# Calculated densities of states near the Fermi level of crystals that contain lead

We compute the densities of states near the Fermi level of 9 crystals that contain lead with PBE, using PySCF 2.15.1, and collect the results in the table below. We relax all crystal structures with r2SCAN before these calculations. The mean atomic mass column reflects the composition only and is not a result of the calculations.

| crystal | structure | mean atomic mass (u) | DOS within 0.2 eV of the Fermi level (states/eV per atom) |
|---|---|---|---|
| PdPb2 | I4/mcm | 173.61 | 0.5 |
| HgPb2Te2Se | I4mm | 158.19 | 0.4 |
| Ge5Pb3 | Pm | 123.09 | 0.3 |
| SiSn2Pb5 | P3m1 | 162.69 | 0.3 |
| GeSnPb3 | Cm | 162.59 | 0.2 |
| GeSnPb4 | P3m1 | 170.02 | 0.2 |
| Ge4SnPb | I-4m2 | 102.74 | 0.1 |
| Ge7Pb | Pmm2 | 89.45 | 0.1 |
| Si3Sn6Pb | Cm | 100.37 | 0.0 |

A higher density of states near the Fermi level mostly goes with a higher mean atomic mass in this set. Compared with GeSnPb4, HgPb2Te2Se has a higher density of states near the Fermi level (0.4 states/eV per atom against 0.2 states/eV per atom), yet a lower mean atomic mass (158.19 u against 170.02 u), contrary to the trend.